**Calculated outward shift of the neighbours and defect formation energy for point defects in crystals that contain nitrogen**

For 11 point defects in crystals that contain nitrogen, the table gives the outward shift of the neighbours and defect formation energy as calculated in UPET 0.3.1 at the PET-OMAD-S level.

| crystal | crystal structure | defect | mean outward shift of neighbours (Å) | defect formation energy (eV) |
|---|---|---|---|---|
| TiTaNbN3 | P-6 | Ta vacancy, cell of 35 atoms | 0.088 | 5.38 |
| TaMoN2 | P-6 | Ta vacancy (3-fold site), cell of 35 atoms | -0.032 | 3.19 |
| Ti5CN4 | C2/m | N vacancy (site 1 of 2), cell of 29 atoms | 0.072 | 3.00 |
| TaNbN2 | Cm | Ta vacancy (site 1 of 2), cell of 23 atoms | 0.124 | 2.64 |
| AlGa2N3 | Cmc2_1 | Ga-on-Al antisite, cell of 24 atoms | 0.042 | 1.78 |
| TaRuN | P4/nmm | Ru vacancy, cell of 23 atoms | -0.018 | 1.23 |
| CuRh2N2Cl2 | R3m | Cu-on-Rh antisite (site 2 of 2), cell of 28 atoms | 0.069 | 0.81 |
| Al3InAsN3 | P3m1 | As vacancy, +3% biaxial strain in the (0001) plane, cell of 31 atoms | -0.100 | 0.61 |
| HfTi3CN3 | P4/mmm | Hf-on-Ti antisite (next to 6 N), cell of 32 atoms | 0.030 | -0.10 |
| YScIn2N4 | R-3m | Sc-on-Y antisite, cell of 32 atoms | -0.068 | -0.25 |
| Al4PN3 | P-43m | N-on-P antisite, cell of 64 atoms | -0.272 | -3.30 |

The defect formation energy is highest for the Ta vacancy in TiTaNbN3, at 5.38 eV, and lowest for the N-on-P antisite in Al4PN3, at -3.30 eV. The defect formation energy and the outward shift of the neighbours tend to rise together: a higher defect formation energy usually comes with a larger outward shift of the neighbours. The Ta vacancy in TaMoN2 and the Cu-on-Rh antisite in CuRh2N2Cl2 run counter to this tendency. The defect formation energy of the Ta vacancy in TaMoN2 (3.19 eV) exceeds that of the Cu-on-Rh antisite in CuRh2N2Cl2 (0.81 eV), whereas the outward shift of the neighbours of the Ta vacancy in TaMoN2 (-0.032 Å) is smaller than that of the Cu-on-Rh antisite in CuRh2N2Cl2 (0.069 Å). Averaged over the 4 crystals that contain tantalum, the defect formation energy is 3.11 eV. For the rest it is 0.36 eV.